Calculated mean nearest-neighbour distance and density of crystals of space group Imm2

So far, 15 crystals of space group Imm2 have been calculated with PET-OMAD-S in UPET, and their mean nearest-neighbour distance and density are listed in the table. Mean atomic masses were taken from the formulas, not from the calculations.

<table>
<tr><th>crystal</th><th>mean nearest-neighbour distance (Å)</th><th>mean atomic mass (u)</th><th>density (g/cm³)</th></tr>
<tr><td>Nb2TeC</td><td>2.41</td><td>81</td><td>8.307</td></tr>
<tr><td>SbAsTe2Se</td><td>2.84</td><td>106</td><td>6.545</td></tr>
<tr><td>YScInN3</td><td>2.28</td><td>48</td><td>6.339</td></tr>
<tr><td>Li2Bi2Se3S</td><td>2.76</td><td>88</td><td>6.330</td></tr>
<tr><td>LaSc3InN5</td><td>2.24</td><td>46</td><td>5.949</td></tr>
<tr><td>YSc3InN5</td><td>2.25</td><td>41</td><td>5.623</td></tr>
<tr><td>Zn2BeTe3</td><td>2.50</td><td>87</td><td>5.580</td></tr>
<tr><td>ZnCd4Se2S3</td><td>2.47</td><td>77</td><td>5.162</td></tr>
<tr><td>Al2In3Sb4As</td><td>2.68</td><td>96</td><td>5.158</td></tr>
<tr><td>AlGa2Sb3</td><td>2.65</td><td>89</td><td>5.124</td></tr>
<tr><td>CsRbPbI5Br</td><td>3.15</td><td>127</td><td>5.005</td></tr>
<tr><td>InB2P3</td><td>2.07</td><td>38</td><td>4.216</td></tr>
<tr><td>Al2BAs3</td><td>2.21</td><td>48</td><td>4.106</td></tr>
<tr><td>Al5AsP4</td><td>2.38</td><td>33</td><td>2.649</td></tr>
<tr><td>Al3B2P5</td><td>2.12</td><td>26</td><td>2.602</td></tr>
</table>

Looking across the table, mean nearest-neighbour distance and mean atomic mass tend to rise together, although the trend is not strict. Against this trend, Al5AsP4 has a larger mean nearest-neighbour distance than Al2BAs3 (2.38 Å and 2.21 Å), but its mean atomic mass of 33 u is lower than the 48 u of Al2BAs3.